We run VASP with r2SCAN on 14 point defects in crystals that contain indium and report their calculated substitution energy and distance to the site's neighbours in the table.

| crystal | crystal structure | defect | substitution energy (eV) | mean distance to neighbours (Å) |
|---|---|---|---|---|
| In3P2N | Pm | O-doped, cell of 24 atoms | -2.356 | 2.318 |
| Ga2InSb2As | P3m1 | Se-doped, cell of 24 atoms | -0.623 | 2.708 |
| GaInO3 | R3c | Si-doped, cell of 40 atoms | -0.478 | 1.839 |
| ScInSe2 | R3m | Br-doped, cell of 28 atoms | -0.079 | 2.815 |
| Ga5InN6 | P3m1 | Si-doped, cell of 36 atoms | -0.004 | 1.789 |
| In2Au | antifluorite | Cd-doped, cell of 24 atoms | 0.112 | 2.862 |
| InAuTe2 | R3m | Sb-doped, cell of 28 atoms | 0.185 | 2.639 |
| Ga2InN3 | R3 | As-doped, cell of 24 atoms | 1.386 | 2.394 |
| AlIn5As4P2 | Pm | Si-doped, cell of 24 atoms | 1.800 | 2.563 |
| Ga2InAs3 | P3m1 | Sn-doped, cell of 36 atoms | 1.862 | 2.676 |
| AlGaIn2As4 | P3m1 | Si-doped, cell of 32 atoms | 1.896 | 2.468 |
| LiInSe2 | I4_1/amd | Sb-doped, cell of 32 atoms | 2.371 | 2.971 |
| GaInN2 | I-42d | Pb-doped, cell of 32 atoms | 3.598 | 2.214 |
| Ti2InN | P6_3/mmc | Se-doped, cell of 32 atoms | 3.989 | 2.372 |

We find no clear link between the distance to the site's neighbours and the substitution energy in this set. The 5 crystals that contain nitrogen have a mean distance to the site's neighbours of 2.217 Å, the others one of 2.616 Å. Of all entries, Sb-doped LiInSe2 has the largest distance to the site's neighbours, at 2.971 Å, and Si-doped Ga5InN6 has the smallest, at 1.789 Å. Compare As-doped Ga2InN3 and Se-doped Ti2InN: the distance to the site's neighbours is almost equal (2.394 Å, 2.372 Å), whereas the substitution energy differs clearly (1.386 eV, 3.989 eV).